We ran PBE+D3(BJ) calculations in GPAW for 7 sheets that contain indium. The table shows the resulting mean nearest-neighbour distance, band gap and interlayer binding energy.

| crystal | form | mean nearest-neighbour distance (Å) | band gap (eV) | binding energy of the two layers (J/m²) |
|---|---|---|---|---|
| In2SeS | parallel, S over Se | 2.5928 | 1.3 | 0.1844 |
| GaInTe2 | turned 180°, Te over Te | 2.6902 | 1.1 | 0.1832 |
| InPN2 | turned 180°, N over N | 1.8123 | 0.0 | 0.3886 |
| YInCl2 | turned 180°, Cl over Y | 2.7439 | 0.0 | 0.2586 |
| In2Te3 | turned 180°, Te over Te | 2.9224 | 0.0 | 0.2205 |
| GaInS2 | turned 180°, S over S | 2.4463 | 1.6 | 0.1855 |
| InTe | turned 180°, Te over a hollow | 2.8165 | 0.9 | 0.3128 |

InPN2 has the highest interlayer binding energy in the table, with 0.3886 J/m². GaInTe2 has the lowest interlayer binding energy, with 0.1832 J/m². Crystals with a higher interlayer binding energy tend to have a smaller band gap. Compare GaInS2 (interlayer binding energy 0.1855 J/m², band gap 1.6 eV) with GaInTe2 (interlayer binding energy 0.1832 J/m², band gap 1.1 eV). GaInS2 has the higher interlayer binding energy, yet the larger band gap. Compare InTe with In2Te3 as well. The interlayer binding energy is 0.3128 J/m² for InTe and 0.2205 J/m² for In2Te3. So InTe has the higher interlayer binding energy. But the band gap of InTe (0.9 eV) is larger than that of In2Te3 (0.0 eV). This is a further exception.